### Crystals of space group I-42d with their computed band gap, volume per atom and elastic constant C12

This entry collects 14 crystals of space group I-42d. For each one, the band gap, volume per atom and elastic constant C12 were calculated with PBEsol, and the runs were done in VASP 6.6.1.

```
crystal	band gap (eV)	volume per atom (Å³)	C12 (GPa)
NaGaTe2	1.422	33.085	20.93
KGaSe2	1.730	28.357	23.36
LiBS2	2.225	14.489	33.09
NaSbN2	1.249	15.488	35.68
Cd2TeS	0.673	29.131	44.07
Cd2SeS	0.713	26.456	50.77
CdSnP2	0.360	25.106	51.94
Mg2ZrO4	3.619	13.530	55.79
Cu2TeS	0.000	20.234	76.96
B2CS	1.179	8.708	83.51
B2PN	2.205	8.501	117.06
GaInN2	0.420	13.275	130.01
TiZnN2	1.627	11.825	139.83
Al2CO	1.760	11.224	148.31
```

By and large, the elastic constant C12 and the volume per atom move in opposite directions here: where the elastic constant C12 is higher, the volume per atom is usually smaller. Compare Cd2SeS with LiBS2. The elastic constant C12 is 50.77 GPa for Cd2SeS and 33.09 GPa for LiBS2, so Cd2SeS has the higher elastic constant C12. Even so, its volume per atom is larger: 26.456 Å³ against 14.489 Å³. A mean elastic constant C12 of 105.64 GPa is found for the 4 crystals that contain nitrogen, against 58.87 GPa for the remaining ones.